**A table of distance to the site's neighbours and change in volume per atom for point defects in crystals that contain selenium**

This table shows the distance to the site's neighbours and change in volume per atom of 8 point defects in crystals that contain selenium. None of the values is measured: all were calculated in VASP with rev-vdW-DF2.

\begin{tabular}{lrrrr}
\hline
crystal & crystal structure & defect & mean distance to neighbours (Å) & change in volume (\%) \\
\hline
PtSe2 & CdI2 type & Cr-doped, +1.5\% biaxial strain in the (0001) plane, cell of 27 atoms & 2.52 & 0.83 \\
PdSe2 & Pa-3 & 12.5\% Sb & 2.64 & 2.00 \\
SnSe & Pnma & 6.25\% Al & 2.44 & -1.05 \\
ZrHfSe4 & P-3m1 & Nb-doped, +1.5\% biaxial strain in the (0001) plane, cell of 24 atoms & 2.65 & -0.43 \\
W2TeSe2S & P3m1 & 25\% Br & 2.73 & 1.19 \\
WMoTe2Se2 & P-6m2 & 12.5\% P & 2.45 & -1.52 \\
CrWSe4 & P-6m2 & As-doped, cell of 24 atoms & 2.54 & -1.30 \\
Ge4TeSe2S & Pm & 12.5\% Ga & 2.83 & -1.74 \\
\hline
\end{tabular}

Knowing the change in volume per atom of a crystal here tells us little about its distance to the site's neighbours.